Computed values of maximum gap near the Fermi level, maximum shift of a host atom and defect formation energy for phosphorus interstitials

The table below lists the maximum gap near the Fermi level, maximum shift of a host atom and defect formation energy of 7 phosphorus interstitials, calculated with PBEsol in the unnamed code.

```
crystal,crystal structure,defect,max. gap near the Fermi level (eV),max. shift of a host atom (Å),defect formation energy (eV)
Na2PS3,C2/m,"P interstitial, cell of 37 atoms",0.944,0.16,3.4
Ga7As3P4,R3,"P interstitial, cell of 43 atoms",0.743,1.01,3.3
AlGa2SbP2,Imm2,"P interstitial, −2.25% biaxial strain in the (001) plane, cell of 31 atoms",0.458,1.02,2.3
Al4As3P,Amm2,"P interstitial, cell of 65 atoms",0.779,1.12,2.7
Al3InAs3P,Pm,"P interstitial, cell of 33 atoms",0.637,1.14,2.2
Ga3As2P,Imm2,"P interstitial, cell of 31 atoms",0.280,1.35,3.0
Cd2AsP3,C2,"P interstitial, cell of 25 atoms",0.380,1.76,1.7
```

The defect formation energy ranges from 1.7 eV for the P interstitial in Cd2AsP3 to 3.4 eV for the P interstitial in Na2PS3. On the whole, the maximum shift of a host atom is smaller where the defect formation energy is higher, though the tendency is not strict. The tendency does not hold for the P interstitial in Ga3As2P and the P interstitial in AlGa2SbP2. Although the defect formation energy of the P interstitial in Ga3As2P is higher (3.0 eV, compared with 2.3 eV), its maximum shift of a host atom of 1.35 Å is larger than the 1.02 Å of the P interstitial in AlGa2SbP2.

All defects are taken as neutral. Their energies are given for exchange of atoms with the pure elements.